This table gathers calculated density and effective hole mass for 10 crystals that contain aluminium. The calculations were done in the unnamed code with r2SCAN+D3(BJ).

| crystal | structure | density (g/cm³) | hole mass (mₑ) |
|---|---|---|---|
| LaAl2BiO6 | P-3m1 | 6.3 | 1.986 |
| ScAlCuAgS4 | I-4 | 3.7 | 1.457 |
| Zn2AlAgSe2S2 | Fmm2 | 4.7 | 0.913 |
| AlGaInN3 | Cc | 5.8 | 0.510 |
| Sc3AlN4 | Pm | 3.6 | 0.418 |
| Al4TeSeS2 | P3m1 | 3.2 | 0.313 |
| AlGa2In3P6 | P31m | 4.3 | 0.291 |
| AlGa2In3P6 | C2 | 4.3 | 0.235 |
| AlGa2In3As6 | C2 | 5.3 | 0.112 |
| AlGa2In3Sb6 | C2 | 5.5 | 0.070 |

LaAl2BiO6 has the highest density here, 6.3 g/cm³, while Al4TeSeS2 has the lowest density, 3.2 g/cm³. The density does not follow the effective hole mass in any obvious direction for this set.

Replacing one element by heavier members of its group, AlGa2In3P6 (C2) 4.3 g/cm³, AlGa2In3As6 5.3 g/cm³, AlGa2In3Sb6 5.5 g/cm³, raises the density each time. If we split the table, the 3 crystals that contain sulfur come to a mean density of 3.9 g/cm³, compared with 5.0 g/cm³ for the others.